Calculated change in volume per atom and distance to the site's neighbours of point defects in crystals that contain silicon

This table collects the calculated change in volume per atom and distance to the site's neighbours of 20 point defects in crystals that contain silicon. UPET 0.3.1 serves for all calculations, which use PET-OMat-S.

| crystal | crystal structure | defect | change in volume (%) | mean distance to neighbours (Å) |
|---|---|---|---|---|
| SiGeSnN4 | P2_1/m | 25% B | -4.040 | 1.6236 |
| SrSiO3 | C2/c | Ga-doped, cell of 30 atoms | 2.042 | 1.8619 |
| ZrSiO4 | I4_1/a | Sb-doped, cell of 48 atoms | 2.001 | 1.8958 |
| SiC | zinc blende | 12.5% N | -1.766 | 1.9167 |
| NbWSi2C4 | P3m1 | N-doped, cell of 32 atoms | -0.588 | 2.0219 |
| Al2SiO5 | P-1 | Sn-doped, cell of 32 atoms | 2.017 | 2.0605 |
| Ti2Si3C5 | P3m1 | Zr-doped, cell of 30 atoms | 1.726 | 2.1416 |
| NbSi3C4 | P3m1 | Y-doped, cell of 32 atoms | 2.205 | 2.2703 |
| Pd2Si | P-62m | Ni-doped, cell of 27 atoms | -1.243 | 2.3538 |
| SiGe3Sn4 | P3m1 | B-doped, +3% biaxial strain in the (0001) plane, cell of 32 atoms | -0.992 | 2.3960 |
| SiGe | R3m | 12.5% Mn, +2.4% biaxial strain in the (0001) plane | -0.310 | 2.4080 |
| Si | Cmcm | S-doped, cell of 60 atoms | -0.105 | 2.4403 |
| Si4Ge7Sn | Cm | 8.33% P | 0.036 | 2.4493 |
| CoSi2 | fluorite | Bi-doped, cell of 24 atoms | 5.914 | 2.4857 |
| SiGe9 | I-4m2 | Al-doped, cell of 30 atoms | 0.073 | 2.4860 |
| Si4Ge | R3m | Sn-doped, cell of 30 atoms | 1.605 | 2.5520 |
| Co2PdPtSi4 | Pm | Au-doped, cell of 32 atoms | 2.257 | 2.6517 |
| NbSi2 | P6_422 | 16.7% Cr | -3.015 | 2.6543 |
| TiSiGe | P2 | 8.33% Sc | 1.210 | 2.9433 |
| Cs3La3Si2I4 | Cc | Ba-doped, cell of 24 atoms | 3.354 | 3.2885 |

Of all entries, Ba-doped Cs3La3Si2I4 shows the largest distance to the site's neighbours, at 3.2885 Å, while SiGeSnN4 with 25% B shows the smallest distance to the site's neighbours, at 1.6236 Å. The change in volume per atom and the distance to the site's neighbours show no clear relation in this table. The 3 crystals that contain oxygen have a mean distance to the site's neighbours of 1.9394 Å, and the remaining ones a mean distance to the site's neighbours of 2.4166 Å.